Using the unnamed code with PBEsol, we computed work function and density of states near the Fermi level for 11 films with (11-20) faces that contain silicon. The values follow.

| crystal | crystal structure | film | work function (eV) | DOS within 0.2 eV of the Fermi level (states/eV per atom) |
|---|---|---|---|---|
| TiNiSi4(11-20) | R-3m | 5.5 Å | 4.68 | 0.59 |
| Si3C(11-20) | R3m | 9.9 Å | 4.74 | 0.31 |
| TaSiC2(11-20) | P3m1 | 4.8 Å | 4.36 | 0.23 |
| Fe2Si(11-20) | P-3m1 | 3.9 Å | 4.80 | 0.89 |
| Si7Pb(11-20) | R3m | 9.9 Å | 4.53 | 0.27 |
| Ti2CoNi2Si4(11-20) | P3m1 | 3.8 Å | 4.36 | 0.78 |
| CaMgSi2Ge2(11-20) | R3m | 5.8 Å | 3.80 | 0.53 |
| Si6GeC(11-20) | R3m | 9.2 Å | 4.92 | 0.28 |
| Co3Ni5Ru2Si20(11-20) | – | 9 Å, Ru at the surface | 4.96 | 0.38 |
| Co2NiSi6(11-20) | P-3m1 | 5.6 Å | 4.90 | 0.53 |
| WSiC2(11-20) | P3m1 | 6.2 Å | 4.90 | 0.29 |

In this set, the work function does not follow the density of states near the Fermi level in any clear way. Of all entries, Co3Ni5Ru2Si20(11-20) has the largest work function, at 4.96 eV, and CaMgSi2Ge2(11-20) the smallest, at 3.80 eV.